**Calculated Fermi velocity and bulk modulus of elemental crystals**

For 8 elemental crystals, the Fermi velocity and bulk modulus were calculated with r2SCAN, using GPAW, and are listed below.

| crystal | structure | mean Fermi velocity (×10⁵ m/s) | bulk modulus (GPa) |
|---|---|---|---|
| Ni | fcc | 3.6 | 222.4 |
| Hf | fcc | 4.5 | 103.8 |
| Ta | bcc | 6.1 | 200.3 |
| Bi | bcc | 14.0 | 55.3 |
| Ag | fcc | 14.7 | 103.3 |
| Cd | hcp | 15.1 | 49.6 |
| Al | hcp | 15.2 | 89.4 |
| Bi | Pm-3m | 17.6 | 50.5 |

The bulk modulus is highest for Ni, at 222.4 GPa, and lowest for Cd, at 49.6 GPa. Crystals with a higher Fermi velocity tend to have a lower bulk modulus. Compared with Hf, Ta has a higher Fermi velocity (6.1 ×10⁵ m/s against 4.5 ×10⁵ m/s) but a bulk modulus that is higher (200.3 GPa against 103.8 GPa). This pair runs against the tendency.